Computed change in volume per atom and substitution energy for zinc-doped crystals that contain germanium

This entry gives the calculated change in volume per atom and substitution energy for 7 zinc-doped crystals that contain germanium, obtained with PBEsol in GPAW.

<table>
<tr><th>crystal</th><th>crystal structure</th><th>defect</th><th>change in volume (%)</th><th>substitution energy (eV)</th></tr>
<tr><td>Ti2CoAuGe2</td><td>Pmn2_1</td><td>Zn-doped, cell of 24 atoms</td><td>-1.2</td><td>0.014</td></tr>
<tr><td>Li2AlGa2Ge</td><td>Cm</td><td>Zn-doped, cell of 24 atoms</td><td>-0.7</td><td>0.340</td></tr>
<tr><td>CoGe</td><td>P2_13</td><td>Zn-doped, cell of 32 atoms</td><td>-0.1</td><td>0.443</td></tr>
<tr><td>CaGe2</td><td>P6_3mc</td><td>Zn-doped, cell of 24 atoms</td><td>0.2</td><td>0.502</td></tr>
<tr><td>AlCuGeSe4</td><td>I-4</td><td>Zn-doped, cell of 35 atoms</td><td>-0.5</td><td>1.185</td></tr>
<tr><td>Co4Si3Ge</td><td>R3</td><td>Zn-doped, cell of 32 atoms</td><td>1.7</td><td>2.353</td></tr>
<tr><td>GePbB2O6</td><td>R-3</td><td>Zn-doped, cell of 40 atoms</td><td>1.8</td><td>5.103</td></tr>
</table>

Crystals with a larger change in volume per atom tend to have a higher substitution energy as well, though not in every case. One exception involves Zn-doped CoGe and Zn-doped AlCuGeSe4. The change in volume per atom of Zn-doped CoGe (-0.1 %) exceeds that of Zn-doped AlCuGeSe4 (-0.5 %), while its substitution energy (0.443 eV) is lower than that of Zn-doped AlCuGeSe4 (1.185 eV). The change in volume per atom ranges from -1.2 % for Zn-doped Ti2CoAuGe2 to 1.8 % for Zn-doped GePbB2O6.

The defects considered are neutral. Their energies take the pure elements as the reservoir for exchanged atoms.